Crystals of space group P-4m2 that contain phosphorus compared by mean nearest-neighbour distance, estimated Vickers hardness and elastic constant C44

Tabulated are calculated mean nearest-neighbour distance, estimated Vickers hardness and elastic constant C44 (LDA, SIESTA) for 7 crystals of space group P-4m2 that contain phosphorus.

```
crystal  mean nearest-neighbour distance (Å)  estimated Vickers hardness (GPa)  C44 (GPa)
In2AsP                                2.5668                              4.63         40
GaInP2                                2.4110                              6.37         54
Al2AsP                                2.3883                              6.61         57
Ga2AsP                                2.3820                              7.49         62
InBP2                                 2.1603                              8.84         73
B2AsP                                 1.9934                             21.68        165
B2PN                                  1.7192                             33.61        258
```

Ordering by mean nearest-neighbour distance reverses the sequence obtained by estimated Vickers hardness, without exception. In2AsP has the largest mean nearest-neighbour distance (2.5668 Å), B2PN the smallest (1.7192 Å).